# Reading a table of point defects in crystals that contain germanium: maximum shift of a host atom, outward shift of the neighbours and maximum gap near the Fermi level

The table below lists the maximum shift of a host atom, outward shift of the neighbours and maximum gap near the Fermi level of 12 point defects in crystals that contain germanium, all calculated with rVV10 in the unnamed code.

| crystal | crystal structure | defect | max. shift of a host atom (Å) | mean outward shift of neighbours (Å) | max. gap near the Fermi level (eV) |
|---|---|---|---|---|---|
| GeSe | Pnma | Se vacancy, cell of 31 atoms | 0.5 | -0.440 | 0.6 |
| Ge4Se3S | Pm | Se-on-Ge antisite (site 3 of 4), cell of 32 atoms | 0.5 | 0.302 | 0.6 |
| GeSb2S4 | R3m | Sb vacancy (site 2 of 2), cell of 27 atoms | 0.5 | 0.109 | 0.3 |
| MgGeSn2O4 | Pm | O vacancy (next to 1 Ge, 2 Mg and 1 Sn), cell of 31 atoms | 0.2 | 0.056 | 0.5 |
| GeBiSb3Te7 | P3m1 | Te vacancy (site 5 of 7), cell of 35 atoms | 0.7 | -0.059 | 0.3 |
| ScGe2SbTe5 | P3m1 | Te vacancy (next to 3 Sc), cell of 35 atoms | 0.3 | 0.142 | 0.6 |
| Ge2As2Te5 | P-3m1 | Te-on-As antisite, cell of 36 atoms | 0.3 | 0.117 | 0.3 |
| GeBi4Te7 | P-3m1 | Ge-on-Bi antisite (site 1 of 2), cell of 36 atoms | 0.2 | -0.100 | 0.3 |
| MgGe2Br6 | P-3m1 | Mg-on-Ge antisite, cell of 36 atoms | 0.1 | -0.132 | 2.3 |
| Sc2Ge2Te5 | P-3m1 | Ge vacancy, cell of 35 atoms | 0.3 | -0.007 | 0.8 |
| GeSnSeS | Pm | S vacancy (next to 1 Ge and 2 Sn), cell of 31 atoms | 0.4 | -0.318 | 0.4 |
| GeBi2Te4 | R-3m | Bi-on-Ge antisite, cell of 28 atoms | 0.2 | 0.112 | 0.4 |

Of all the crystals listed, the Se-on-Ge antisite in Ge4Se3S has the largest outward shift of the neighbours (0.302 Å) and the Se vacancy in GeSe the smallest (-0.440 Å). Setting the outward shift of the neighbours against the maximum gap near the Fermi level, we find no consistent pattern in these crystals.